## Crystals of space group Pc: formation energies

Calculations with PBEsol in VASP gave the formation energies shown here. The set covers 14 crystals of space group Pc. The column of mean atomic mass needs no calculation. The formula fixes it.

```
crystal,formation energy (eV/atom),mean atomic mass (u)
NaLiB2O4,-2.337,14.44
SiGeO4,-2.278,27.45
KH2Br2ClO,-1.048,36.05
ScTaO4,-3.275,48.32
ZrHfO4,-3.628,55.62
Nb2AsP,-0.911,72.93
Cd2GeSnAsP3,-0.035,73.00
PdPtCl4,-0.464,73.88
CoNiRhRu,0.099,80.40
In4As3P,-0.194,89.38
Zn2SiGeSb4,0.057,89.81
Ba2AsPBr2,-0.992,90.06
In4SbAs3,-0.152,100.73
TaNbSb2,-0.109,129.34
```

Top of the range in formation energy: CoNiRhRu, 0.099 eV/atom. Bottom: ZrHfO4, -3.628 eV/atom. A higher mean atomic mass usually goes with a higher formation energy in this table. Compare Ba2AsPBr2 and Cd2GeSnAsP3. Ba2AsPBr2 has the higher mean atomic mass, 90.06 u against 73.00 u. Its formation energy, -0.992 eV/atom, is still lower than the -0.035 eV/atom of Cd2GeSnAsP3. Among the 5 crystals that contain oxygen, the mean formation energy is -2.513 eV/atom. Among the others it is -0.300 eV/atom.